Calculated Drude plasma energy, bulk modulus and electron mean free path at 300 K of crystals of space group F-43m

Calculated with PBEsol in the unnamed plane-wave code, the Drude plasma energy, bulk modulus and electron mean free path at 300 K of 16 crystals of space group F-43m are collected in the table below.

| crystal | Drude plasma energy (eV) | bulk modulus (GPa) | electron mean free path at 300 K (nm) |
|---|---|---|---|
| Li2ZnAl | 7.14 | 50 | 18.3 |
| TaWMo2 | 7.10 | 274 | 17.8 |
| InCu4Sn | 6.21 | 114 | 16.0 |
| AlCu2Ru | 4.74 | 188 | 15.7 |
| TaNbRuW | 3.72 | 263 | 13.6 |
| InCu4Ag | 6.95 | 130 | 12.8 |
| NbVMo2 | 7.72 | 237 | 12.0 |
| TiNbRhMo | 4.12 | 223 | 10.7 |
| InCu4Au | 6.93 | 140 | 10.4 |
| Cu4AgSn | 6.71 | 131 | 9.6 |
| HfTaAl4 | 4.20 | 140 | 8.7 |
| TaNb2W | 8.63 | 221 | 5.8 |
| AlCuWMo | 5.43 | 209 | 5.6 |
| TiNbMo2 | 7.71 | 210 | 5.1 |
| ZrTiIrMo | 5.15 | 206 | 4.6 |
| TiNiWMo | 4.74 | 232 | 1.5 |

In this table, the electron mean free path at 300 K and the bulk modulus show no clear relation.